These are my PBE results from GPAW 26.7.0 for 6 films with (11-20) faces, listing the band gap, mean nearest-neighbour distance and ionisation energy of each.

| crystal | crystal structure | film | band gap (eV) | mean nearest-neighbour distance (Å) | ionisation energy (eV) |
|---|---|---|---|---|---|
| Si2GeC(11-20) | P3m1 | 7.1 Å | 0.36 | 2.004 | 4.73 |
| SiGe5C2(11-20) | – | 7 Å, Si at the surface | 0.22 | 2.086 | 4.68 |
| Zn2SeS(11-20) | R3m | 4.0 Å | 2.61 | 2.307 | 5.98 |
| Al2AsP(11-20) | P3m1 | 11.9 Å | 1.61 | 2.385 | 5.48 |
| AlAs(11-20) | wurtzite | 8.1 Å | 1.74 | 2.447 | 5.51 |
| Li2ICl(11-20) | R-3m | 6.0 Å | 3.50 | 2.584 | 5.77 |

In general, the ionisation energy and the band gap go up together here. Where the ionisation energy is higher, the band gap tends to be larger too. One case that doesn't fit is Zn2SeS(11-20) compared with Li2ICl(11-20). The ionisation energy of Zn2SeS(11-20) is 5.98 eV and that of Li2ICl(11-20) is 5.77 eV, but the band gap of Zn2SeS(11-20) (2.61 eV) is smaller than the 3.50 eV of Li2ICl(11-20). Li2ICl(11-20) has the largest band gap in the table at 3.50 eV, and SiGe5C2(11-20) has the smallest band gap at 0.22 eV.